Calculated values of the effective electron mass and density are reported for 11 crystals that contain sulfur. All calculations were performed with GPAW 26.7.0 at the PBE level.

```
crystal,electron mass (mₑ),density (g/cm³)
Li2AlBS4 (I-4),0.46,2.11
K6SO5 (P31m),0.74,2.31
Nb2S5 (Pbam),0.37,2.95
Al5AgS8 (F-43m),0.21,3.14
Sc2GeS4 (I-4m2),0.48,3.33
MgZn2CdS4 (P3m1),0.18,3.69
AlInS3 (P6_3/mmc),0.14,3.75
Mg3Cd3Te2SeS3 (P31m),0.15,4.08
Zn3CdS4 (Amm2),0.15,4.21
MgHgS2 (R3m),0.12,4.81
CuAg2TeS3I (Cm),0.25,5.14
```

As a general tendency, crystals whose density is higher have a smaller effective electron mass. An exception is provided by CuAg2TeS3I and AlInS3: CuAg2TeS3I has the higher density (5.14 g/cm³ against 3.75 g/cm³), yet its effective electron mass is larger (0.25 mₑ against 0.14 mₑ).

The densities range from 2.11 g/cm³ for Li2AlBS4 to 5.14 g/cm³ for CuAg2TeS3I. Averaged over the 3 crystals that contain magnesium, the density amounts to 4.19 g/cm³. The average over the rest of the table is 3.37 g/cm³.

Whether all of these crystals can be synthesised is not established by calculations of this kind, and some are known only in theory.